This table collects LDA results for the band gap and formation energy of 9 crystals of space group P1 that contain oxygen. I performed the calculations with Quantum ESPRESSO 7.5. Unlike the other columns, the mean atomic mass requires no calculation and is derived from the formula alone.

| crystal | band gap (eV) | formation energy (eV/atom) | mean atomic mass (u) |
|---|---|---|---|
| ZrHf3Te2S2O4 | 1.6 | −2.5138 | 84.17 |
| Zr3HfTe2S2O4 | 1.4 | −2.4944 | 69.62 |
| ZrHfW2O10 | 2.1 | −2.9755 | 56.96 |
| TaGaO4 | 4.0 | −2.6553 | 52.44 |
| ZrSi2GeN4O2 | 3.3 | −1.6982 | 30.80 |
| Zn4AsPH2O10 | 2.8 | −1.7958 | 29.41 |
| K2Li8TaNbO10 | 4.2 | −2.5676 | 25.80 |
| Li4SiGe3O10 | 3.8 | −2.3353 | 24.10 |
| Li4Si3GeO10 | 4.6 | −2.7500 | 19.15 |

I observe a tendency for the band gap to decrease as the mean atomic mass increases, with some exceptions. An exception: TaGaO4 has a higher mean atomic mass than Zn4AsPH2O10 (52.44 u against 29.41 u), yet its band gap of 4.0 eV is larger than the 2.8 eV of Zn4AsPH2O10. The mean band gap is 1.7 eV for the 3 crystals that contain hafnium and 3.8 eV for those that do not. Measured band gaps are usually larger than those obtained with LDA.